### Crystals that contain nickel: maximum atomic spin moment and density of states near the Fermi level

I calculated the maximum atomic spin moment and density of states near the Fermi level of 11 crystals that contain nickel with PBE in VASP 6.6.1, and the table below lists the results. The crystal structures were relaxed beforehand with PBEsol, not with the method used here. Mean atomic masses follow from the formulas and are given here only for comparison.

| crystal | structure | max. spin moment of an atom (μB) | DOS within 0.2 eV of the Fermi level (states/eV per atom) | mean atomic mass (u) |
|---|---|---|---|---|
| Mn2Ni5Pt | Pmmm | 3.22 | 1.032 | 74.8 |
| Fe2Ni3Pt3 | P4mm | 3.04 | 0.895 | 109.1 |
| Fe2CoNi3Pt2 | Pmm2 | 2.95 | 0.633 | 92.1 |
| Fe2Ni2O | Cmmm | 2.94 | 0.676 | 49.0 |
| MnFe2Ni3 | Pmmm | 2.45 | 1.052 | 57.1 |
| Co2Ni2Ag | R-3m | 1.70 | 1.226 | 68.6 |
| CoNi2Rh | C2/m | 1.66 | 1.225 | 69.8 |
| CoNiCu2 | Cm | 1.60 | 0.913 | 61.2 |
| Al3Co3Ni2 | P4mm | 1.20 | 0.915 | 46.9 |
| TiNiBi2Te6 | R3 | 0.66 | 0.541 | 129.0 |
| AlNi6Pt | P4/mmm | 0.34 | 1.396 | 71.8 |

The density of states near the Fermi level and the maximum atomic spin moment appear unrelated here. Of all entries, Mn2Ni5Pt comes out with the largest maximum atomic spin moment (3.22 μB), while AlNi6Pt has the smallest (0.34 μB). For the 4 entries that contain iron, the mean maximum atomic spin moment comes to 2.85 μB, compared with 1.48 μB for all others.